# The substitution energy, change in volume per atom and distance to the site's neighbours of point defects in crystals that contain sulfur

The substitution energy, change in volume per atom and distance to the site's neighbours of 10 point defects in crystals that contain sulfur were computed with PBE+D3(BJ). VASP 6.6.1 was used for all runs, and the table shows the results.

| crystal | crystal structure | defect | substitution energy (eV) | change in volume (%) | mean distance to neighbours (Å) |
|---|---|---|---|---|---|
| ZrHfS4 | P-3m1 | P-doped, +1.5% biaxial strain in the (0001) plane, cell of 24 atoms | 2.774 | -1.36 | 2.57 |
| TaMoSe2S2 | P-6m2 | P-doped, −3% biaxial strain in the (0001) plane, cell of 24 atoms | 1.576 | -1.15 | 2.43 |
| TiSn2S6 | C2/m | Bi-doped, cell of 27 atoms | 1.059 | -0.02 | 2.74 |
| WS2 | P6_3/mmc | Cl-doped, +3% biaxial strain in the (0001) plane, cell of 24 atoms | 1.635 | 0.05 | 2.54 |
| MoS2 | P6_3/mmc | W-doped, +1.5% biaxial strain in the (0001) plane, cell of 24 atoms | 0.156 | 0.07 | 2.41 |
| Al4TeSe2S | P3m1 | Br-doped, cell of 32 atoms | 0.676 | 0.16 | 2.72 |
| TiSn3Se5S3 | P3m1 | Sb-doped, cell of 36 atoms | 0.841 | 0.30 | 2.69 |
| Al4Te2SeS | P3m1 | Sn-doped, cell of 32 atoms | 1.251 | 0.80 | 2.69 |
| TiSnS4 | P-3m1 | Br-doped, −1.2% biaxial strain in the (0001) plane, cell of 24 atoms | -0.374 | 1.31 | 2.67 |
| W3MoS8 | Pmm2 | Sb-doped, cell of 24 atoms | 2.813 | 2.48 | 2.77 |

Sb-doped W3MoS8 has the highest substitution energy in the table, 2.813 eV. Br-doped TiSnS4 has the lowest, -0.374 eV. Across these crystals, the substitution energy says little about the change in volume per atom.

The mean substitution energy is 0.509 eV for the 3 crystals that contain titanium, and 1.554 eV for the others. With almost equal substitution energies (2.774 eV and 2.813 eV), P-doped ZrHfS4 and Sb-doped W3MoS8 still differ clearly in change in volume per atom: -1.36 % against 2.48 %. The defects carry no charge. Their energies refer to the pure elements as the source and sink of atoms.